Listed here are 7 crystals of space group Cm that contain sulfur with their formation energy and volume per atom. All values were calculated with PBE+D3(BJ) in GPAW 26.7.0.

| crystal | formation energy (eV/atom) | volume per atom (Å³) |
|---|---|---|
| NbMoS4 | -1.10 | 17.603 |
| Ta2WMoS8 | -1.08 | 18.056 |
| TaW3S8 | -1.02 | 17.536 |
| WMoSeS3 | -0.90 | 17.912 |
| W3Se2S4 | -0.83 | 18.140 |
| Al2SeS | -0.78 | 23.004 |
| Ga6Te4SeS | -0.40 | 27.869 |

On the whole, the volume per atom follows the formation energy, with a higher formation energy usually accompanied by a larger volume per atom. This does not hold for TaW3S8 and NbMoS4. The formation energy of TaW3S8 is higher (-1.02 eV/atom against -1.10 eV/atom), while its volume per atom is smaller (17.536 Å³ against 17.603 Å³). Taking only the 4 crystals that contain tungsten, the mean volume per atom comes to 17.911 Å³. The remaining crystals give 22.825 Å³. Among these crystals, the largest volume per atom belongs to Ga6Te4SeS, at 27.869 Å³, and the smallest to TaW3S8, at 17.536 Å³.